Crystals that contain lead: band gaps

For 7 crystals that contain lead, band gaps were calculated with AM05 using VASP. The results are given below. Prior to these calculations, all structures had been relaxed with PBEsol. The mean atomic mass is not a calculated result. It follows from the chemical formula.

| crystal | structure | band gap (eV) | mean atomic mass (u) |
|---|---|---|---|
| TlPbI2Br | Pmmm | 0.8 | 149 |
| Pb3SeS2 | P-3m1 | 0.3 | 127 |
| PbIF | P4/nmm | 1.9 | 118 |
| PbBrF | P4/nmm | 2.5 | 102 |
| PbClF | P4/nmm | 3.4 | 87 |
| Ti2SnPb3O9 | Cmmm | 2.3 | 65 |
| Fe2SnPbO6 | Fm-3m | 0.0 | 53 |

The largest band gap in the table belongs to PbClF (3.4 eV), the smallest to Fe2SnPbO6 (0.0 eV). Mean atomic mass and band gap show no consistent connection in these data.